Computed elastic constant C44 and bulk modulus of selected crystals that contain aluminium

Listed here are 15 crystals that contain aluminium with their elastic constant C44 and bulk modulus. I obtained every value from PET-MAD-S 1.6 calculations run in UPET.

| crystal | structure | C44 (GPa) | bulk modulus (GPa) |
|---|---|---|---|
| TiAlAgRu | I-4m2 | 68.6 | 159.8 |
| Sc3AlIn2N6 | P3m1 | 57.3 | 145.2 |
| AlIn2P3 | I-4m2 | 48.2 | 69.2 |
| Al2AsP | P3m1 | 35.9 | 74.4 |
| AlGa2P3 | I-4m2 | 63.0 | 78.8 |
| LiAl | Fd-3m | 58.6 | 45.9 |
| AlInS3 | P6_3/mmc | 43.1 | 85.6 |
| Al2GaInSb4 | R3m | 21.5 | 47.8 |
| HfTiAl4 | F-43m | 92.5 | 110.3 |
| LaAlGaSb3 | P3m1 | 11.9 | 41.3 |
| TaAl2WN4 | P3m1 | 93.7 | 240.3 |
| AlGa2In3Sb6 | P3m1 | 20.9 | 45.7 |
| AlInAs2 | R3m | 27.7 | 62.6 |
| ScAlIn4As2N4 | P3m1 | 28.4 | 99.0 |
| Al3GaSb2As2 | P3m1 | 27.5 | 59.0 |

TaAl2WN4 has the highest bulk modulus in the table, at 240.3 GPa, and LaAlGaSb3 the lowest, at 41.3 GPa. I see a general tendency for bulk modulus and elastic constant C44 to increase together. The tendency does not hold for ScAlIn4As2N4 and LiAl. Although ScAlIn4As2N4 has the higher bulk modulus, 99.0 GPa compared with 45.9 GPa, its elastic constant C44 of 28.4 GPa is lower than the 58.6 GPa of LiAl. I find a mean bulk modulus of 161.5 GPa for the 3 crystals that contain nitrogen and of 73.4 GPa for the remainder.